Calculated gap between filled and empty levels and change in volume per atom for point defects in crystals that contain oxygen

This table collects calculated gap between filled and empty levels and change in volume per atom for 9 point defects in crystals that contain oxygen. The method throughout is r2SCAN, and the program is the unnamed code.

\begin{tabular}{lrrrr}
\hline
crystal & crystal structure & defect & gap between filled and empty levels (eV) & change in volume (\%) \\
\hline
Ta2O5 & Pmmn & 25\% Cr & 0.987 & -3.675 \\
Ga2O3 & C2/m & 8.33\% Ni & 0.695 & -0.664 \\
Ba2In2O5 & Ima2 & Cd-doped, cell of 36 atoms & 0.000 & 0.371 \\
BaSrHf2O6 & Imm2 & 4.17\% F & 0.000 & 0.512 \\
Ta3NbN4O4 & Cm & 8.33\% C & 0.640 & 0.658 \\
MgSb2O6 & P4\_2/mnm & F-doped, cell of 36 atoms & 0.000 & 2.212 \\
CuScO2 & P6\_3/mmc & Y-doped, cell of 32 atoms & 2.534 & 2.529 \\
Mg2SiO4 & P-3m1 & Sb-doped, cell of 42 atoms & 0.686 & 3.074 \\
TiO2 & I4\_1/amd & Ge-doped, cell of 30 atoms & 0.441 & 5.984 \\
\hline
\end{tabular}

Knowing the gap between filled and empty levels of a crystal here tells one little about its change in volume per atom.